## Exercise: density and volume per atom of crystals that contain arsenic

The density and volume per atom of 9 crystals that contain arsenic are given below. These values come from calculations with PBE+D3(BJ) in GPAW.

| crystal | structure | density (g/cm³) | volume per atom (Å³) |
|---|---|---|---|
| AsPF10 | P-1 | 3.0 | 13.429 |
| ReAsF | P-6m2 | 10.6 | 14.664 |
| TaAs2 | I4/mmm | 11.2 | 16.289 |
| TaPtAs2Br2 | Pm | 8.5 | 22.320 |
| Ga4SbAsP2 | Pm | 4.8 | 23.238 |
| NaBiAsBr | R3m | 5.8 | 27.716 |
| AgAsBr4 | C2/m | 5.0 | 28.090 |
| CaZnAsI | P3m1 | 4.1 | 31.332 |
| SbAsI6 | R3 | 5.2 | 38.322 |

Now we compare the density with the volume per atom. In this table, no clear relation between them can be seen. The density follows from two numbers. One is the mean atomic mass in u. The other is the volume per atom in Å³. Their ratio, times 1.6605, gives the density in g/cm³. For TaAs2 the density is 11.2 g/cm³, the highest value in the table. For AsPF10 it is 3.0 g/cm³, the lowest value. These results do not show which crystals can actually be made. Some of the crystals are known only from calculations.